Calculated formation energy, volume per atom and density of crystals of four elements

We calculated the formation energy, volume per atom and density of 17 crystals of four elements with LDA. The calculations were run in Quantum ESPRESSO 7.5. The results are in the table. Unlike the other columns, the mean atomic mass is not calculated. It is taken from the formula.

```
crystal	formation energy (eV/atom)	mean atomic mass (u)	volume per atom (Å³)	density (g/cm³)
Hf2GeSnC2 (P3m1)	0.14	95	17.66	8.970
SiSnPbC (P3m1)	0.46	92	19.79	7.678
La2Pd4AsP3 (Amm2)	-1.04	87	17.28	8.373
NbWSeS3 (P3m1)	-1.02	75	18.16	6.886
ZrHfMoN3 (P3m1)	-1.57	68	10.75	10.500
ZrTiPb2O6 (I4mm)	-2.72	65	12.95	8.327
Zr3HfC2N2 (Cm)	-1.62	63	11.93	8.770
WMoC2S2 (Cm)	0.31	61	11.90	8.554
Zn2GeSe2S2 (Fmm2)	-0.57	61	21.29	4.739
Ba2HfTiO6 (P4mm)	-3.64	60	13.26	7.479
NiPtRuSi6 (P3m1)	-0.45	58	14.32	6.742
NiPdRuSi6 (P3m1)	-0.38	48	14.25	5.628
Sr2ZnMoO6 (Fm-3m)	-2.72	43	11.94	6.015
CsKRuF6 (F-43m)	-2.48	43	16.42	4.350
ZrHfAl4C5 (R3m)	-0.44	40	11.54	5.724
LiAgB2S4 (I-4)	-0.66	33	14.71	3.735
Rb2MgZnH6 (Fm-3m)	-0.28	27	12.05	3.675
```

Of all the crystals, SiSnPbC has the highest formation energy (0.46 eV/atom). Ba2HfTiO6 has the lowest formation energy (-3.64 eV/atom). The volume per atom does not tell us much about the formation energy in this table. There is no clear pattern. The 3 crystals that contain oxygen have a mean formation energy of -3.03 eV/atom. For the rest, the mean is -0.69 eV/atom. For volume per atom, Zr3HfC2N2 and WMoC2S2 are almost equal (11.93 Å³ and 11.90 Å³). For formation energy, they are clearly apart (-1.62 eV/atom and 0.31 eV/atom).